The table lists the mean nearest-neighbour distance and work function of 16 films with (100) faces, calculated with PBE in VASP 6.6.1.

```
crystal          crystal structure                     film  mean nearest-neighbour distance (Å)  work function (eV)
InBi(100)                        –  12 Å, Bi at the surface                                3.226                4.00
AgAu3Pt2(100)                    –  14 Å, Pt at the surface                                2.862                5.77
Au3Pd(100)                    C2/m                    4.7 Å                                2.845                5.38
GeSn(100)                        –  11 Å, Sn at the surface                                2.755                4.16
WMo(100)                      Cmmm                    9.5 Å                                2.664                4.01
WSiGe(100)                    I4mm                    9.9 Å                                2.610                4.79
LiCdFe2As2(100)                  –   8 Å, Cd at the surface                                2.475                4.36
TiPtSi2(100)                Pmn2_1                    4.0 Å                                2.463                4.57
NbNi2Ge(100)                  Pmmn                    6.0 Å                                2.457                4.56
NiCu2(100)                    C2/m                    7.6 Å                                2.451                4.36
TiCoSi(100)                   Pnma                    9.2 Å                                2.341                4.80
Ni2Si(100)                    Pnma                    5.0 Å                                2.309                4.78
Ni2SiGe(100)                Pmn2_1                    8.5 Å                                2.295                4.64
CoNi3Si4(100)                    –   8 Å, Si at the surface                                2.293                5.02
IrSnO4(100)                   Cmmm                   10.0 Å                                1.999                6.51
CoB(100)                      Pnma                   10.3 Å                                1.935                4.31
```

Across these crystals, the work function does not follow the mean nearest-neighbour distance in any clear way. Of all entries, InBi(100) reaches the largest mean nearest-neighbour distance (3.226 Å), while CoB(100) stays at the smallest (1.935 Å).